This table contains 6 crystals with the wurtzite structure. Their minimum direct gaps were computed in ABINIT with G0W0@PBE. Before the values were calculated, the structures were relaxed with PBEsol. The mean atomic mass in the table is not a result of the calculations but follows from the formula.

```
crystal  mean atomic mass (u)  minimum direct gap (eV)
ZnTe                    96.49                      2.1
CdSe                    95.69                      1.3
AgCl                    71.66                      2.6
BeTe                    68.31                      3.8
SiC                     20.05                      4.9
BeO                     12.51                     10.4
```

Of all entries, BeO has the largest minimum direct gap, at 10.4 eV, while CdSe has the smallest, at 1.3 eV. Where the mean atomic mass is higher, the minimum direct gap is mostly smaller. One exception is given by ZnTe, whose mean atomic mass (96.49 u) is higher than that of CdSe (95.69 u) while its minimum direct gap (2.1 eV) is larger than that of CdSe (1.3 eV).